The following data cover 12 crystals that contain titanium. For each, the table gives the density, volume per atom and density of states near the Fermi level, calculated with LDA in GPAW.

| crystal | density (g/cm³) | volume per atom (Å³) | DOS within 0.2 eV of the Fermi level (states/eV per atom) |
|---|---|---|---|
| YTiSn (P4/nmm) | 6.29 | 22.5 | 1.10 |
| Ti2Ag (I4/mmm) | 7.04 | 16.0 | 0.74 |
| Ti3VSi2Ge2 (Pmmm) | 5.82 | 14.1 | 0.66 |
| Ti3NbSi2Ge2 (Pmmm) | 6.13 | 14.8 | 0.61 |
| Ti2MnAl2FePd2 (P-4m2) | 7.56 | 13.0 | 0.59 |
| Ti2SiGe3 (P3m1) | 5.09 | 18.6 | 0.45 |
| TiTaW2Si4 (Pmm2) | 10.10 | 14.6 | 0.41 |
| TiSiGe (C2/c) | 5.74 | 14.3 | 0.36 |
| TiVSi4 (F222) | 4.54 | 12.9 | 0.32 |
| ZrTiSi2 (P2_1/m) | 5.19 | 15.6 | 0.29 |
| Zr2TiC3 (P-3m1) | 6.39 | 11.5 | 0.15 |
| Hf2TiC3 (Immm) | 10.81 | 11.3 | 0.15 |

Broadly, the density of states near the Fermi level follows the volume per atom: a larger volume per atom mostly goes with a higher density of states near the Fermi level. One exception is ZrTiSi2. Its volume per atom is larger than that of Ti2MnAl2FePd2 (15.6 Å³ against 13.0 Å³), yet its density of states near the Fermi level is lower (0.29 states/eV per atom against 0.59 states/eV per atom).